# Computed shear modulus and volume per atom for a set of crystals that contain niobium

This table collects the shear modulus and volume per atom of 9 crystals that contain niobium. The values come from rev-vdW-DF2 calculations carried out in CP2K.

\begin{tabular}{lrrr}
\hline
crystal & structure & shear modulus (GPa) & volume per atom (Å³) \\
\hline
TiNbN2 & P4/mmm & 164 & 10.230 \\
NbN & rock salt & 127 & 10.829 \\
HfNbC2 & P4/mmm & 206 & 11.805 \\
TaNbN & P4/nmm & 113 & 13.011 \\
TaNbW2 & F-43m & 78 & 16.721 \\
ScNbN2Cl2 & P-6m2 & 27 & 16.889 \\
ScNbBr2N2 & P-6m2 & 28 & 18.248 \\
NbWMo2S8 & Pmm2 & 40 & 18.370 \\
NbP & P6\_3/mmc & 37 & 19.364 \\
\hline
\end{tabular}

The volume per atom ranges from 10.230 Å³ for TiNbN2 to 19.364 Å³ for NbP. A higher shear modulus generally goes with a smaller volume per atom. An exception is NbWMo2S8. With a higher shear modulus than ScNbN2Cl2 (40 GPa and 27 GPa), it has the larger volume per atom (18.370 Å³ and 16.889 Å³).